# Maximum atomic spin moment and volume per atom across crystals that contain nickel

PBE calculations in the unnamed plane-wave code gave the maximum atomic spin moment and volume per atom listed here for 10 crystals that contain nickel.

```
crystal               max. spin moment of an atom (μB)  volume per atom (Å³)
MnCoNi3Pt3 (P-4m2)                               3.624                 13.18
V2CoNiGe2 (P-4m2)                                0.446                 14.23
MnFeNi5Pt (Pmm2)                                 3.362                 11.96
Fe2Co3Ni3 (Pmmm)                                 2.737                 11.10
CoNiCuRh (C2)                                    1.916                 12.16
MnFe2Co2NiPdPt (R3m)                             3.358                 12.99
Fe6Co4NiPt (C2/m)                                2.855                 12.07
Fe2NiPdPt2 (P1)                                  3.049                 13.83
Co2NiRu3 (P4/mmm)                                1.474                 12.51
Fe7NiN2 (P4/mmm)                                 2.964                 10.79
```

Of all entries, V2CoNiGe2 has the largest volume per atom (14.23 Å³) and Fe7NiN2 the smallest volume per atom (10.79 Å³). The maximum atomic spin moment says little about the volume per atom in this set of crystals. Calculations like these leave open whether all the crystals can be made. Some of them exist only on paper.